This table gives calculated values of the volume per atom, density and maximum atomic spin moment for 7 crystals that contain gallium, obtained with PBEsol in VASP. Unlike the calculated properties, the mean atomic mass requires nothing beyond the formula.

\begin{tabular}{lrrrrr}
\hline
crystal & structure & volume per atom (Å³) & mean atomic mass (u) & density (g/cm³) & max. spin moment of an atom (μB) \\
\hline
VGaCo2 & Heusler & 11.47 & 60 & 8.63 & 0.896 \\
GaFeCo2 & Heusler & 11.19 & 61 & 9.03 & 2.721 \\
Mn3GaCo4 & Cmmm & 11.14 & 59 & 8.76 & 2.744 \\
MnGaNi & P6\_3/mmc & 12.14 & 61 & 8.36 & 2.909 \\
MnGaPt2 & Heusler & 14.43 & 129 & 14.81 & 3.682 \\
Gd2AlGaO6 & Cm & 13.24 & 51 & 6.36 & 6.778 \\
GdGa & Cmcm & 23.70 & 113 & 7.95 & 6.924 \\
\hline
\end{tabular}

The volume per atom is largest for GdGa (23.70 Å³) and smallest for Mn3GaCo4 (11.14 Å³). With some exceptions, the crystals with larger volumes per atom are also those with larger maximum atomic spin moments.

The tendency does not hold for VGaCo2 and Mn3GaCo4. The volume per atom of VGaCo2, 11.47 Å³, is larger than that of Mn3GaCo4, 11.14 Å³, but its maximum atomic spin moment, 0.896 μB, is smaller than the 2.744 μB of Mn3GaCo4. The 3 crystals that contain cobalt have a mean volume per atom of 11.27 Å³. For the others the mean is 15.88 Å³.